Computed elastic constant C13 and volume per atom of selected crystals that contain antimony

The elastic constant C13 and volume per atom of 7 crystals that contain antimony were obtained from PBEsol+D3 calculations performed with SIESTA 5.4.2 and are collected in the table. The column for the mean atomic mass is given by the formula and does not depend on the calculations.

```json
[
  {"crystal": "CuSbN2 (I-42d)", "C13 (GPa)": 124.40, "mean atomic mass (u)": 53.3, "volume per atom (Å³)": 13.25},
  {"crystal": "Al3SbAsP (P3m1)", "C13 (GPa)": 37.29, "mean atomic mass (u)": 51.4, "volume per atom (Å³)": 24.02},
  {"crystal": "BiSbSe3 (R3m)", "C13 (GPa)": 36.81, "mean atomic mass (u)": 113.5, "volume per atom (Å³)": 26.83},
  {"crystal": "Al2SbAs (P3m1)", "C13 (GPa)": 32.57, "mean atomic mass (u)": 62.7, "volume per atom (Å³)": 25.98},
  {"crystal": "AlInSbP (P3m1)", "C13 (GPa)": 31.55, "mean atomic mass (u)": 73.6, "volume per atom (Å³)": 27.09},
  {"crystal": "AlGa2Sb3 (P3m1)", "C13 (GPa)": 28.17, "mean atomic mass (u)": 88.6, "volume per atom (Å³)": 28.71},
  {"crystal": "GaAlSb2 (P3m1)", "C13 (GPa)": 26.42, "mean atomic mass (u)": 85.1, "volume per atom (Å³)": 28.90}
]
```

The extremes of the elastic constant C13 are given by CuSbN2 with 124.40 GPa at the upper end and by GaAlSb2 with 26.42 GPa at the lower end. The elastic constant C13 and the volume per atom are found to change in opposite directions in most cases. A departure from this tendency is seen for BiSbSe3 and Al2SbAs. Although the elastic constant C13 of BiSbSe3 (36.81 GPa) is higher than that of Al2SbAs (32.57 GPa), its volume per atom is larger, at 26.83 Å³ against 25.98 Å³.